In this section we compare 11 crystals that contain tungsten. With BLYP in SIESTA, we calculate their densities of states near the Fermi level, which the table lists. Before these calculations, we relax the crystal structures with PBEsol. The mean atomic mass does not come from the calculations. It follows directly from the chemical formula.

| crystal | DOS within 0.2 eV of the Fermi level (states/eV per atom) | mean atomic mass (u) |
|---|---|---|
| VW3CN3 (P3m1) | 0.42 | 82.06 |
| VW3Si4 (Pmm2) | 0.48 | 89.35 |
| WO2 (rutile) | 0.25 | 71.95 |
| NbW3Si4 (Pmm2) | 0.42 | 94.60 |
| AgW3 (Cu3Au type) | 0.55 | 164.85 |
| TaVWSi6 (I4mm) | 0.27 | 64.92 |
| HfCoW (Fmmm) | 0.80 | 140.42 |
| VW4N5 (I4/m) | 0.53 | 85.63 |
| ZrW3Si4 (Pmm2) | 0.42 | 94.39 |
| WMo4C5 (Amm2) | 0.21 | 62.77 |
| HfW3Si4 (Pmm2) | 0.41 | 105.29 |

The mean atomic mass and the density of states near the Fermi level mostly rise together: a higher mean atomic mass usually comes with a higher density of states near the Fermi level. The trend breaks for HfW3Si4 and VW4N5. Although the mean atomic mass of HfW3Si4 is higher (105.29 u, compared with 85.63 u for VW4N5), the density of states near the Fermi level of HfW3Si4 is lower (0.41 states/eV per atom, compared with 0.53 states/eV per atom).

Likewise, NbW3Si4 does not follow the tendency when we compare it with VW3Si4. Its mean atomic mass is higher, 94.60 u against 89.35 u, but its density of states near the Fermi level is lower, 0.42 states/eV per atom against 0.48 states/eV per atom. The highest density of states near the Fermi level we find is that of HfCoW, 0.80 states/eV per atom, and the lowest density of states near the Fermi level is that of WMo4C5, 0.21 states/eV per atom.